This table gives calculated minimum direct gaps of 10 crystals that contain lanthanum. The calculations were done with AM05 in SIESTA. The geometries come from a prior relaxation with r2SCAN. Unlike the other values, the mean atomic mass comes directly from the formula.

```
crystal,structure,minimum direct gap (eV),mean atomic mass (u)
LiLaV2O7,I-4m2,0.521,33
La3Au3As4,I-43d,0.712,131
LiLaNb2O7,I-4m2,1.747,40
LaBiO3,P-3m1,2.500,79
LaBr3,P6_3/m,3.108,95
LaLuAl2O6,P2_1/c,3.242,46
La2WO6,P2_12_12_1,3.312,62
La2LuAlO6,P-6m2,3.541,58
LaYAl2O6,I-42m,3.589,38
La2YAlO6,P-6m2,3.728,49
```

La2YAlO6 and LiLaV2O7 mark the two ends of the range in minimum direct gap, with 3.728 eV and 0.521 eV. Knowing the mean atomic mass of a crystal in this table says little about its minimum direct gap. Averaged over the 4 crystals that contain aluminium, the minimum direct gap is 3.525 eV. For the remaining crystals it is 1.983 eV.